Computed values of volume per atom and density for elemental crystals

For 13 elemental crystals, the table gives the volume per atom and density as calculated with PET-MAD-S 1.6 in UPET.

```json
[
  {"crystal": "C (diamond)", "volume per atom (Å³)": 5.623, "density (g/cm³)": 3.547},
  {"crystal": "Mn (fcc)", "volume per atom (Å³)": 10.513, "density (g/cm³)": 8.678},
  {"crystal": "Cu (fcc)", "volume per atom (Å³)": 11.462, "density (g/cm³)": 9.206},
  {"crystal": "Cu (bcc)", "volume per atom (Å³)": 11.471, "density (g/cm³)": 9.199},
  {"crystal": "Ag (Cmcm)", "volume per atom (Å³)": 17.469, "density (g/cm³)": 10.254},
  {"crystal": "Au (P6_3/mmc)", "volume per atom (Å³)": 17.843, "density (g/cm³)": 18.331},
  {"crystal": "Li (R-3m)", "volume per atom (Å³)": 21.081, "density (g/cm³)": 0.547},
  {"crystal": "Si (Cmcm)", "volume per atom (Å³)": 21.804, "density (g/cm³)": 2.139},
  {"crystal": "Ge (diamond)", "volume per atom (Å³)": 23.007, "density (g/cm³)": 5.242},
  {"crystal": "In (Pm-3m)", "volume per atom (Å³)": 27.652, "density (g/cm³)": 6.895},
  {"crystal": "Pb (I4_1/amd)", "volume per atom (Å³)": 32.337, "density (g/cm³)": 10.640},
  {"crystal": "Y (fcc)", "volume per atom (Å³)": 33.289, "density (g/cm³)": 4.435},
  {"crystal": "Y (R-3m)", "volume per atom (Å³)": 33.557, "density (g/cm³)": 4.399}
]
```

The volume per atom ranges from 5.623 Å³ for C to 33.557 Å³ for Y (R-3m). Knowing the density of a crystal here says little about its volume per atom. Mean atomic mass in u, divided by volume per atom in Å³ and multiplied by 1.6605, gives the density in g/cm³.